We report the maximum zone-centre phonon frequency without LO shift, density, lattice parameter a and band gap of 7 crystals of space group I4/mmm that contain silicon. The values were obtained from HSE06 calculations in the unnamed code.

| crystal | max. phonon at Γ, no LO shift (cm⁻¹) | density (g/cm³) | a (Å) | band gap (eV) |
|---|---|---|---|---|
| Ca2SiO4 | 741 | 3.87 | 3.5669 | 6.15 |
| Sr2SiO4 | 627 | 5.31 | 3.6985 | 5.86 |
| TiCo2Si2 | 566 | 5.96 | 3.6164 | 0.00 |
| VCo2Si2 | 587 | 6.27 | 3.5305 | 0.00 |
| Cd2SiO4 | 788 | 7.22 | 3.5235 | 2.39 |
| SiPb2O4 | 718 | 9.08 | 3.6835 | 2.11 |
| WSi2 | 451 | 9.94 | 3.2064 | 0.00 |

There is a tendency for the maximum zone-centre phonon frequency without LO shift to be higher where the band gap is larger. A departure from this pattern appears for Ca2SiO4 and Cd2SiO4. The band gap is larger for Ca2SiO4 (6.15 eV) than for Cd2SiO4 (2.39 eV), yet the maximum zone-centre phonon frequency without LO shift is lower for Ca2SiO4 (741 cm⁻¹) than for Cd2SiO4 (788 cm⁻¹). Separating the 4 crystals that contain oxygen from the rest gives mean maximum zone-centre phonon frequency without LO shift values of 718 cm⁻¹ and 535 cm⁻¹, respectively. The maximum zone-centre phonon frequency without LO shift is highest for Cd2SiO4 and lowest for WSi2.